**Calculated band gaps of crystals that contain tellurium**

The values of band gaps in this table are calculated, not measured. They come from PBE+rVV10L runs in VASP for 10 crystals that contain tellurium. PBE+D3(BJ) was used for the preceding structure relaxation. The mean atomic mass is given for reference. It follows from the formula alone.

| crystal | structure | band gap (eV) | mean atomic mass (u) |
|---|---|---|---|
| Bi3Te2O | P-3m1 | 0.000 | 149.7 |
| BiSbTe3 | Cm | 0.000 | 142.7 |
| WTeSe | P6_3mc | 0.679 | 130.1 |
| TaTeS | P-6m2 | 0.000 | 113.5 |
| Sc2Bi2Te3Se3 | Cm | 0.358 | 112.8 |
| Nb3Te5Se | Cm | 0.000 | 110.6 |
| MoTeSe | P-6m2 | 0.577 | 100.8 |
| GaTe | P-6m2 | 0.156 | 98.7 |
| Ga2TeSe | P-6m2 | 0.324 | 86.5 |
| Al4Te3Se3 | P2/m | 0.000 | 72.8 |

No clear link between mean atomic mass and band gap appears here. Split the table into the 6 crystals that contain selenium and the rest. The mean band gap is 0.323 eV for the first group and 0.039 eV for the second. A similar mean atomic mass does not mean a similar band gap. Sc2Bi2Te3Se3 has 112.8 u and 0.358 eV, while Nb3Te5Se has 110.6 u and 0.000 eV.